Calculated band gap, maximum zone-centre phonon frequency without LO shift and lattice parameter a for crystals with the zinc-blende structure

Below are the band gap, maximum zone-centre phonon frequency without LO shift and lattice parameter a of 6 crystals with the zinc-blende structure. Every value was computed with LDA+SOC using the unnamed plane-wave code.

| crystal | band gap (eV) | max. phonon at Γ, no LO shift (cm⁻¹) | a (Å) |
|---|---|---|---|
| InP | 0.554 | 303.94 | 5.824 |
| SnC | 0.941 | 565.56 | 4.994 |
| NbC | 0.000 | 613.65 | 4.773 |
| TaC | 0.000 | 657.88 | 4.758 |
| TiC | 0.283 | 576.83 | 4.646 |
| MoC | 0.000 | 597.68 | 4.620 |

SnC and TiC have almost the same maximum zone-centre phonon frequency without LO shift (565.56 cm⁻¹ and 576.83 cm⁻¹), but their band gap differs clearly: 0.941 eV against 0.283 eV. There is a general tendency here: where the maximum zone-centre phonon frequency without LO shift is higher, the band gap is usually smaller. Comparing SnC and InP shows an exception. The maximum zone-centre phonon frequency without LO shift is higher for SnC (565.56 cm⁻¹) than for InP (303.94 cm⁻¹). The band gap, however, is larger for SnC (0.941 eV) than for InP (0.554 eV).